For 11 crystals that contain scandium, transverse speed of sound, formation energy and density were calculated with SevenNet-0, using SevenNet 0.13.0.

| crystal | transverse speed of sound (km/s) | formation energy (eV/atom) | density (g/cm³) |
|---|---|---|---|
| Sc7GaN8 (Pmm2) | 3.7 | -1.51 | 3.594 |
| Sc2ZnO4 (spinel) | 3.8 | -2.94 | 4.237 |
| Sc3Zn2AlO8 (R-3m) | 4.0 | -2.84 | 4.294 |
| Sc6GaInN8 (C2/m) | 4.5 | -1.46 | 5.116 |
| YSc4InN6 (C2/m) | 4.2 | -1.55 | 5.264 |
| LaScHf2O7 (C2/c) | 2.1 | -3.47 | 5.944 |
| La2ScAlO6 (C2/m) | 3.3 | -3.44 | 6.006 |
| Ba3Sc2HfO9 (P-3m1) | 3.2 | -3.03 | 6.102 |
| YScTaNbO8 (C2) | 3.0 | -3.14 | 6.163 |
| ScIn3O6 (R-3) | 3.0 | -2.07 | 6.210 |
| ScTaO4 (P2_1/c) | 3.2 | -3.23 | 6.674 |

Where the transverse speed of sound is higher, the formation energy is usually higher too. An exception: La2ScAlO6 has a higher transverse speed of sound than ScIn3O6 (3.3 km/s against 3.0 km/s), while its formation energy is lower (-3.44 eV/atom against -2.07 eV/atom). Sc6GaInN8 has the highest transverse speed of sound in the table, 4.5 km/s, and LaScHf2O7 the lowest, 2.1 km/s.